Using SIESTA with LDA, we calculated the density of states near the Fermi level and density of 8 crystals of space group I4/mmm that contain tungsten, and the results are collected in the table. Values of mean atomic mass follow from the formula alone.

| crystal | DOS within 0.2 eV of the Fermi level (states/eV per atom) | density (g/cm³) | mean atomic mass (u) |
|---|---|---|---|
| W2MoSi6 | 0.1 | 8.84 | 70.24 |
| WGe2 | 0.3 | 12.32 | 109.70 |
| TaW2Mo2 | 0.4 | 15.71 | 148.11 |
| TaCr2W2 | 0.5 | 15.39 | 130.52 |
| Pt3W | 0.7 | 21.69 | 192.27 |
| TaNb2W2 | 0.7 | 14.90 | 146.89 |
| Re2W | 0.8 | 20.78 | 185.42 |
| TaCo2W2 | 1.1 | 16.30 | 133.30 |

Among all entries, Pt3W shows the highest density (21.69 g/cm³) and W2MoSi6 the lowest (8.84 g/cm³). In general, a higher mean atomic mass goes with a higher density in this table.

For TaW2Mo2 (mean atomic mass 148.11 u, density 15.71 g/cm³) and TaCo2W2 (mean atomic mass 133.30 u, density 16.30 g/cm³), the tendency fails: the higher mean atomic mass belongs to TaW2Mo2, yet its density is lower. For TaW2Mo2, the heavier atoms do not make it the denser crystal. Each atom occupies 15.652 Å³, compared with 13.578 Å³ for TaCo2W2, and density is mean atomic mass divided by volume per atom. That settles which of the two is less dense.